The table below collects the density of states near the Fermi level and surface energy for 12 films that contain cadmium, computed with PBEsol in GPAW 26.7.0.

| crystal | crystal structure | film | DOS within 0.2 eV of the Fermi level (states/eV per atom) | surface energy (J/m²) |
|---|---|---|---|---|
| TiCd(100) | P4/nmm | 7.2 Å | 1.3 | 1.63 |
| ZnCdPt2(110) | P4/mmm | 4.1 Å | 0.4 | 1.61 |
| CdCoNiGe(110) | P4mm | 4.0 Å | 1.4 | 1.38 |
| ZrCd2(110) | I4/mmm | 8.8 Å | 0.9 | 1.34 |
| YCdPt(110) | I4mm | 10.3 Å | 0.5 | 1.01 |
| Al2CdPt(10-10) | P-3m1 | 14.2 Å | 0.3 | 0.97 |
| CaLaCd2(110) | Heusler | 8.1 Å | 1.0 | 0.84 |
| CaCdPb(10-10) | P-62m | 20.0 Å | 0.3 | 0.81 |
| CdSe(110) | rock salt | 8.0 Å | 0.1 | 0.52 |
| CdSiAs2(11-20) | R3m | 6.1 Å | 0.6 | 0.37 |
| InCd3(010) | Immm | 11.1 Å | 0.3 | 0.34 |
| CrCdSe2(11-20) | R3m | 8.3 Å | 0.2 | 0.34 |

If we look down the density of states near the Fermi level column, CdCoNiGe(110) has the highest density of states near the Fermi level, 1.4 states/eV per atom, while CdSe(110) has the lowest density of states near the Fermi level, 0.1 states/eV per atom. As a rough rule in this table, a higher density of states near the Fermi level goes along with a higher surface energy, with some exceptions. One exception is CaLaCd2(110) against ZnCdPt2(110): CaLaCd2(110) has the higher density of states near the Fermi level (1.0 states/eV per atom against 0.4 states/eV per atom), yet its surface energy is lower, 0.84 J/m² against 1.61 J/m².